Computed electron affinity and band gap of selected films that contain gallium

Below are the electron affinity and band gap of 10 films that contain gallium. All values were calculated with optB88-vdW in CP2K. Before these calculations, the structures were relaxed with a different method, r2SCAN.

```
crystal           crystal structure    film  electron affinity (eV)  band gap (eV)
GaIn5N6(10-10)                 P31m  15.6 Å                     5.2            0.3
Al2GaAsP2(11-20)               P3m1   5.9 Å                     5.1            0.6
Al4GaAs5(010)                    Cm   6.0 Å                     5.0            0.5
Ga5AsP3N(100)                  Imm2   3.8 Å                     4.6            0.6
GaIn4Sb5(100)                 I-4m2   7.0 Å                     4.5            0.2
AlGa3As2P2(010)                  Cm   9.8 Å                     4.4            1.0
GaCuO2(11-20)                  R-3m   4.5 Å                     4.4            0.5
AlGa2SbAs2(100)               I-4m2   8.2 Å                     4.1            0.8
Ga4InP5(010)                     Cm   3.9 Å                     3.9            1.9
GaInAs2(11-20)                  R3m   4.2 Å                     3.8            1.5
```

Crystals with a larger band gap mostly have a smaller electron affinity. The tendency does not hold for Al2GaAsP2(11-20) and GaIn4Sb5(100). Although the band gap of Al2GaAsP2(11-20) is larger (0.6 eV against 0.2 eV), its electron affinity is larger (5.1 eV against 4.5 eV).

The tendency also fails for Ga5AsP3N(100) and GaCuO2(11-20). Although Ga5AsP3N(100) has the larger band gap, 0.6 eV against 0.5 eV for GaCuO2(11-20), its electron affinity of 4.6 eV is larger than that of GaCuO2(11-20), which is 4.4 eV. The electron affinity of GaIn5N6(10-10), 5.2 eV, is the largest value in the table, and that of GaInAs2(11-20), 3.8 eV, is the smallest.